The transverse speed of sound, extinction coefficient at 193 nm and Poisson's ratio in this table were calculated for 6 crystals that contain tin with r2SCAN. The calculations were run in VASP 6.6.1.

```
crystal            structure  transverse speed of sound (km/s)  extinction coefficient at 193 nm  Poisson's ratio
BaSnO3      cubic perovskite                              3.79                             0.508           0.2280
Ca3SnO                 Pm-3m                              3.70                             1.537           0.1686
TiSnO3                  P4mm                              2.69                             1.571           0.2832
Ti2SnPbO6               I4mm                              2.60                             1.739           0.2576
SnPbO3      cubic perovskite                              3.20                             1.843           0.2737
Mg2SiSnAs4               I-4                              2.66                             2.342           0.2928
```

Taken as a whole, the table shows a tendency for the Poisson's ratio to be higher in crystals whose extinction coefficient at 193 nm is higher. Not every pair follows the pattern. For Ca3SnO and BaSnO3, the extinction coefficients at 193 nm are 1.537 and 0.508, so Ca3SnO has the higher extinction coefficient at 193 nm, yet the Poisson's ratios are 0.1686 and 0.2280, and the Poisson's ratio of Ca3SnO is the lower one.